Computed mean nearest-neighbour distance and density for crystals of space group Pmmn

I computed the mean nearest-neighbour distance and density of 14 crystals of space group Pmmn at the PET-OMat-S level with UPET, and the table below summarizes the values. Unlike the other columns, the mean atomic mass was not calculated but obtained from the formula.

```
crystal  mean nearest-neighbour distance (Å)  density (g/cm³)  mean atomic mass (u)
NaPC                                   1.926            1.497                  22.0
AlSb                                   2.864            5.244                  74.4
MgCu2O3                                1.943            5.298                  33.2
ZrTiN2                                 2.185            6.363                  41.8
Nb2SiC                                 2.264            6.508                  56.5
GaSb                                   2.900            6.586                  95.7
Zr2CN                                  2.310            6.863                  52.1
InSb                                   3.071            6.926                 118.3
Nb2CN                                  2.195            7.770                  53.0
Co3Ag                                  2.480            9.314                  71.2
Ni3Ru                                  2.530            9.903                  69.3
Ag2PdSn                                2.846           10.054                 110.2
Hf2SiC                                 2.342           10.463                  99.3
Cu2AuSn                                2.719           11.315                 110.7
```

Of the crystals in the table, InSb has the largest mean nearest-neighbour distance (3.071 Å) and NaPC the smallest (1.926 Å). In general, the mean nearest-neighbour distance is larger where the mean atomic mass is higher, though not in every case.

This does not hold for Cu2AuSn and GaSb. Although the mean atomic mass of Cu2AuSn is higher (110.7 u compared with 95.7 u), its mean nearest-neighbour distance of 2.719 Å is smaller than the 2.900 Å of GaSb. Likewise, Hf2SiC does not follow the trend when compared with AlSb. With a mean atomic mass of 99.3 u, Hf2SiC exceeds the 74.4 u of AlSb, while its mean nearest-neighbour distance (2.342 Å) is smaller than the 2.864 Å found for AlSb. Replacing one element by the elements below it in the same group raises the mean nearest-neighbour distance at every step, as the series AlSb 2.864 Å, GaSb 2.900 Å, InSb 3.071 Å shows.